Calculated product of resistivity and mean free path, mean nearest-neighbour distance and Drude plasma energy of crystals that contain vanadium

The table lists the product of resistivity and mean free path, mean nearest-neighbour distance and Drude plasma energy of 7 crystals that contain vanadium, calculated with PBEsol in the unnamed code. The mean atomic mass is not a calculated result but follows from the formula.

| crystal | resistivity × mean free path (×10⁻¹⁶ Ω m²) | mean nearest-neighbour distance (Å) | Drude plasma energy (eV) | mean atomic mass (u) |
|---|---|---|---|---|
| V2Mo (I4/mmm) | 4.987 | 2.6065 | 7.24 | 65.9 |
| VW3 (Fm-3m) | 8.495 | 2.6900 | 7.15 | 150.6 |
| TiVN (P4/nmm) | 11.105 | 1.9716 | 4.83 | 37.6 |
| TiVC (P4/nmm) | 9.315 | 2.0095 | 4.16 | 36.9 |
| VSiC2 (R3m) | 13.689 | 1.9001 | 3.36 | 25.8 |
| Nb2VCN2 (Amm2) | 14.329 | 2.1463 | 3.30 | 46.1 |
| TiVAs (P4/nmm) | 18.748 | 2.5311 | 3.06 | 57.9 |

- The mean atomic mass mostly rises with the mean nearest-neighbour distance: a larger mean nearest-neighbour distance tends to come with a higher mean atomic mass.
- Compare TiVC and TiVN: the mean nearest-neighbour distance is 2.0095 Å against 1.9716 Å, so larger for TiVC, but the mean atomic mass of TiVC, 36.9 u, is lower than the 37.6 u of TiVN.
- Of all entries, VW3 has the largest mean nearest-neighbour distance, at 2.6900 Å, while VSiC2 has the smallest, at 1.9001 Å.